# Surface energy and mean nearest-neighbour distance of films with (001) faces that contain carbon

Each row gives surface energy and mean nearest-neighbour distance for one of 17 films with (001) faces that contain carbon. The numbers were calculated with PBE, using VASP 6.6.1.

| crystal | crystal structure | film | surface energy (J/m²) | mean nearest-neighbour distance (Å) |
|---|---|---|---|---|
| CaC2(001) | Cmcm | 11.9 Å | 1.030 | 1.761 |
| NbC(001) | rock salt | 17.9 Å | 1.407 | 2.202 |
| MgC2(001) | I4/mmm | 11.3 Å | 1.030 | 1.571 |
| ZrC(001) | rock salt | 4.7 Å | 1.644 | 2.211 |
| TaC(001) | rock salt | 4.5 Å | 1.704 | 2.158 |
| LaC2(001) | I4/mmm | 6.6 Å | 0.775 | 1.697 |
| Hf5CN4(001) | I4/m | 9.1 Å | 1.540 | 2.182 |
| ZrTa2C3(001) | Immm | 9.6 Å | 3.655 | 2.215 |
| WMoC(001) | P2_1/c | 12.2 Å | 3.072 | 2.090 |
| Zr3CN2(001) | I4/mmm | 20.9 Å | 1.128 | 2.282 |
| TaNb2C3(001) | I4/mmm | 13.5 Å | 1.438 | 2.181 |
| Ta2NbC3(001) | I4/mmm | 20.2 Å | 1.389 | 2.197 |
| SrCO3(001) | Pnma | 12.7 Å | 0.559 | 1.549 |
| HfTa2C3(001) | Immm | 9.6 Å | 3.625 | 2.212 |
| PbCO3(001) | Pnma | 17.1 Å | 0.246 | 1.553 |
| Hf2TaC3(001) | I4/mmm | 20.6 Å | 1.661 | 2.239 |
| VC(001) | rock salt | 6.3 Å | 1.231 | 2.014 |

In this table, surface energy and mean nearest-neighbour distance tend to rise together. WMoC(001) and Zr3CN2(001) go against this tendency. WMoC(001) has the higher surface energy (3.072 J/m² against 1.128 J/m²), but its mean nearest-neighbour distance is smaller (2.090 Å against 2.282 Å).